Table of formation energy, density and mean nearest-neighbour distance across crystals of space group C2/m

Using r2SCAN in VASP, we computed the formation energy, density and mean nearest-neighbour distance of 7 crystals of space group C2/m. The table summarizes what came out. The mean atomic mass follows from the formula, so it does not depend on the method used.

```
crystal,formation energy (eV/atom),mean atomic mass (u),density (g/cm³),mean nearest-neighbour distance (Å)
HfGe3O8,-2.310,43.7,7.2,1.91
CaHfPd4P4,-0.783,76.8,7.6,2.39
NbCuS3,-0.689,50.5,4.1,2.22
NbCuSe3,-0.505,78.7,5.6,2.35
WMo3N4,-0.461,66.0,10.9,2.16
TaIr5,-0.388,190.3,21.4,2.73
TaW3Si8,-0.318,79.8,9.7,2.62
```

In most rows, a higher formation energy is paired with a higher mean atomic mass. Treat this as a tendency, not a rule. NbCuS3 and CaHfPd4P4 go against this tendency. The formation energy of NbCuS3 (−0.689 eV/atom) is higher than that of CaHfPd4P4 (−0.783 eV/atom), yet its mean atomic mass (50.5 u) is lower than the mean atomic mass of CaHfPd4P4 (76.8 u). The formation energy spans a range from −2.310 eV/atom for HfGe3O8 up to −0.318 eV/atom for TaW3Si8.